Calculated mean nearest-neighbour distance, shear modulus and bulk modulus of crystals of space group C2/m

For 8 crystals of space group C2/m, we calculated the mean nearest-neighbour distance, shear modulus and bulk modulus with PET-OMat-S, using UPET 0.3.1. The results are collected in the table below.

| crystal | mean nearest-neighbour distance (Å) | shear modulus (GPa) | bulk modulus (GPa) |
|---|---|---|---|
| ZrWSn2Se4S4 | 2.553 | 17.96 | 29.6 |
| Pb4TeSeS2 | 3.056 | 21.83 | 47.1 |
| Ge4C | 2.124 | 54.75 | 81.1 |
| Si4Ge | 2.375 | 57.17 | 81.1 |
| Ni2AgAu | 2.680 | 48.63 | 144.7 |
| Al2CoRh | 2.518 | 62.88 | 151.8 |
| Al2PtRh | 2.597 | 54.48 | 160.8 |
| Ta7NbC8 | 2.233 | 175.08 | 314.6 |

In general, the mean nearest-neighbour distance is smaller where the shear modulus is higher, with some exceptions. Compared with ZrWSn2Se4S4, Ni2AgAu has a higher shear modulus (48.63 GPa versus 17.96 GPa) but a mean nearest-neighbour distance that is larger (2.680 Å versus 2.553 Å), contrary to the general tendency. Ge4C and Al2PtRh have nearly the same shear modulus, 54.75 GPa and 54.48 GPa, but clearly different mean nearest-neighbour distances, 2.124 Å and 2.597 Å.